The table lists 6 crystals that contain palladium with their density of states near the Fermi level, degree of spin polarisation near the Fermi level and net spin moment per atom, calculated with r2SCAN in VASP. All structures were taken after a relaxation with PBE. Unlike the other columns, the mean atomic mass comes directly from the formula, not from the calculations.

```
crystal,structure,DOS within 0.2 eV of the Fermi level (states/eV per atom),degree of spin polarisation (%),mean atomic mass (u),net moment per atom (μB)
Ni5Pd,P-6m2,1.318,75.15,66.65,0.6
CoNiPd,P3m1,1.066,72.27,74.68,1.0
CoCuPd,P3m1,0.787,59.10,76.30,0.7
Fe4PdPt3,Cmmm,0.631,54.44,114.38,1.8
FeNiPdPt,Pmmm,0.625,59.20,104.01,1.3
Mn5Pd3Pt2,P2/m,0.239,2.12,98.41,2.3
```

Crystals with a higher density of states near the Fermi level mostly have a smaller net spin moment per atom. For CoNiPd and CoCuPd, the density of states near the Fermi level is 1.066 states/eV per atom and 0.787 states/eV per atom, and the net spin moment per atom is 1.0 μB and 0.7 μB. Here the crystal with the higher density of states near the Fermi level has the larger net spin moment per atom, against the tendency. The net spin moment per atom ranges from 0.6 μB for Ni5Pd to 2.3 μB for Mn5Pd3Pt2. The 3 crystals that contain platinum have a mean net spin moment per atom of 1.8 μB, the others one of 0.8 μB.